The table below lists the Fermi velocity and density of states near the Fermi level of 11 crystals of space group I4/mmm, which I calculated with WC in FLEUR MaX-R8.1. These values rest on structures that had already been relaxed, using PBE rather than the present method. One column differs from the others: the mean atomic mass is given by the formula, not by the calculations.

```
crystal  mean atomic mass (u)  mean Fermi velocity (×10⁵ m/s)  DOS within 0.2 eV of the Fermi level (states/eV per atom)
TaAl2Ni                 73.40                           2.577                                                      0.867
VNi3                    56.76                           2.630                                                      0.697
NiCuIr2                126.67                           2.737                                                      1.456
Al2Mo                   49.97                           3.051                                                      0.919
TaAl2Pt                107.50                           3.464                                                      0.588
Al3W                    66.20                           3.690                                                      0.686
Al3Ni                   34.91                           6.825                                                      0.503
ZrGa3                   75.10                           7.179                                                      0.292
LiTlPd2                106.04                           9.653                                                      0.255
AlSn2                   88.13                          10.811                                                      0.570
In2Ag                  112.50                          11.466                                                      0.435
```

The Fermi velocity ranges from 2.577 ×10⁵ m/s for TaAl2Ni up to 11.466 ×10⁵ m/s for In2Ag. As a rough rule, the higher the density of states near the Fermi level, the lower the Fermi velocity, with some exceptions. I would point to NiCuIr2 and TaAl2Ni as a case that goes against this. Although NiCuIr2 has the higher density of states near the Fermi level (1.456 states/eV per atom, compared with 0.867 states/eV per atom), its Fermi velocity (2.737 ×10⁵ m/s) is higher than that of TaAl2Ni (2.577 ×10⁵ m/s). Likewise, Al2Mo has a higher density of states near the Fermi level than VNi3, at 0.919 states/eV per atom compared with 0.697 states/eV per atom, while its Fermi velocity, 3.051 ×10⁵ m/s, is higher than that of VNi3, which is 2.630 ×10⁵ m/s. Among the 4 crystals that contain nickel, the Fermi velocity averages 3.692 ×10⁵ m/s. Among the others it averages 7.045 ×10⁵ m/s.